## The minimum direct gaps of crystals of space group P422

The calculations cover 6 crystals of space group P422. They were run with PBEsol in GPAW. The table collects the resulting minimum direct gaps. The crystal structures were relaxed beforehand with PBE. Mean atomic mass needs no calculation of the crystal. The formula fixes it.

```
crystal     minimum direct gap (eV)  mean atomic mass (u)
ZrHfTi2O8                       3.0                 41.12
CaAl4PbSe8                      2.6                 70.50
BaAl4PbTe8                      1.7                105.23
SrAl4PbTe8                      1.6                101.68
CaAl4PbTe8                      1.5                 98.29
HfTi2GeO8                       0.4                 39.57
```

ZrHfTi2O8 has the largest minimum direct gap here, 3.0 eV. HfTi2GeO8 has the smallest, 0.4 eV. In this table, knowing the minimum direct gap of a crystal tells us little about its mean atomic mass. Down one group, in the series CaAl4PbTe8 1.5 eV, SrAl4PbTe8 1.6 eV, BaAl4PbTe8 1.7 eV, the minimum direct gap increases steadily.